The table lists the net spin moments per atom of 9 crystals that contain nickel, calculated with PBEsol in VASP 6.6.1. The mean atomic mass follows from the formula alone and was not calculated.

| crystal | structure | mean atomic mass (u) | net moment per atom (μB) |
|---|---|---|---|
| Mn3Ni2Si | Fd-3m | 51.71 | 1.79 |
| MnFeCoNi6Pd3 | Pm | 70.09 | 1.10 |
| MnCoNi6 | Amm2 | 58.25 | 1.04 |
| Cr4FeNiS8 | F-43m | 41.36 | 0.87 |
| MnAl4Co2Ni | P4/mmm | 42.43 | 0.13 |
| CoNi3O4 | P2/m | 37.38 | 0.12 |
| Ni3AgC | Pm-3m | 59.19 | 0.12 |
| Al4Co2NiAg | Pmmm | 49.04 | 0.12 |
| Co2NiSn2S2 | C2/m | 68.30 | 0.02 |

Mn3Ni2Si tops the table in net spin moment per atom with 1.79 μB, while Co2NiSn2S2 is at the bottom with 0.02 μB. In this table, net spin moment per atom and mean atomic mass show no clear relation. Mean net spin moment per atom: 1.02 μB for the 4 crystals that contain manganese, 0.25 μB for the others.